### Computed values of mean nearest-neighbour distance and elastic constant C13 for crystals that contain carbon

This table records the mean nearest-neighbour distance and elastic constant C13 calculated for 9 crystals that contain carbon. SevenNet was used with SevenNet-0 throughout.

| crystal | mean nearest-neighbour distance (Å) | C13 (GPa) |
|---|---|---|
| Ta4CN (P31m) | 2.17 | 230.6 |
| TaMoC2 (P4/mmm) | 2.21 | 229.9 |
| Hf4NbC5 (R-3m) | 2.30 | 187.4 |
| Nb6AsC5 (P-31m) | 2.27 | 153.9 |
| TiSiC2 (R3m) | 1.94 | 129.7 |
| HfTi3CN3 (P4mm) | 2.11 | 124.8 |
| HgSnCO (R3m) | 2.12 | 69.0 |
| Si3GeSn2C4 (P3m1) | 2.06 | 57.4 |
| Li2GaBC2 (P-6m2) | 1.98 | 16.4 |

- The mean nearest-neighbour distance ranged from 1.94 Å for TiSiC2 to 2.30 Å for Hf4NbC5.
- Where the mean nearest-neighbour distance was larger, the elastic constant C13 was usually higher too.
- The tendency did not hold for Hf4NbC5 and Ta4CN. Hf4NbC5 had a mean nearest-neighbour distance of 2.30 Å and an elastic constant C13 of 187.4 GPa, while Ta4CN had 2.17 Å and 230.6 GPa, so the larger mean nearest-neighbour distance came with the lower elastic constant C13.